### Gap between filled and empty levels and maximum atomic spin moment of point defects in crystals that contain nitrogen

This table contains 7 point defects in crystals that contain nitrogen. Their gap between filled and empty levels and maximum atomic spin moment were not taken from experiment but calculated with mBJ in VASP. The crystal structures used here had been relaxed beforehand with LDA.

| crystal | crystal structure | defect | gap between filled and empty levels (eV) | max. spin moment of an atom (μB) |
|---|---|---|---|---|
| ScAl5N6 | R3 | N vacancy (site 2 of 4), cell of 23 atoms | 0.543 | 0.306 |
| ScAlInN3 | P3m1 | Al vacancy, cell of 23 atoms | 0.000 | 0.456 |
| HfSi2N4 | Pm | 25% Ga | 0.000 | 0.483 |
| Al5GaN6 | Cm | Al vacancy (site 5 of 5), cell of 35 atoms | 0.906 | 0.505 |
| Si2GeN4 | Pm | Ge vacancy (site 2 of 2), cell of 27 atoms | 0.639 | 0.628 |
| Si3N4 | P31c | Sb-doped, cell of 28 atoms | 0.950 | 0.243 |
| Si3Ge3N8 | Pm | Ge vacancy (site 1 of 3), cell of 27 atoms | 0.779 | 0.621 |

Within this set of crystals, the gap between filled and empty levels cannot be inferred from the maximum atomic spin moment, since no clear connection between the two is present.